# Computed ionisation energy, minimum direct gap and electron affinity of films with (0001) faces

The table lists 6 films with (0001) faces with their ionisation energy, minimum direct gap and electron affinity. All values were calculated with PBEsol in SIESTA. The geometries were not relaxed with the same method. They had been relaxed with PBE in advance.

| crystal | crystal structure | film | ionisation energy (eV) | minimum direct gap (eV) | electron affinity (eV) |
|---|---|---|---|---|---|
| Ge3N4(0001) | P6_3/m | 6.2 Å | 6.0 | 1.0 | 5.007 |
| Ge(0001) | P6_3/mmc | 10.1 Å, H-capped | 4.3 | 0.2 | 4.144 |
| GaInO3(0001) | R-3 | 4.8 Å | 5.3 | 1.3 | 4.055 |
| InCu3O2(0001) | R-3m | 13.1 Å | 4.5 | 0.4 | 4.030 |
| LiTaO3(0001) | R-3 | 9.7 Å | 6.8 | 4.5 | 2.327 |
| Y2O3(0001) | R-3c | 10.1 Å | 3.5 | 3.1 | 0.462 |

- The minimum direct gap spans a range from 0.2 eV for Ge(0001) to 4.5 eV for LiTaO3(0001).
- The electron affinity and the minimum direct gap tend to move in opposite directions. Where the electron affinity is larger, the minimum direct gap is mostly smaller.
- Compare Ge3N4(0001) and Ge(0001). The electron affinity of Ge3N4(0001) is larger, at 5.007 eV against 4.144 eV. Yet its minimum direct gap is larger: 1.0 eV against 0.2 eV.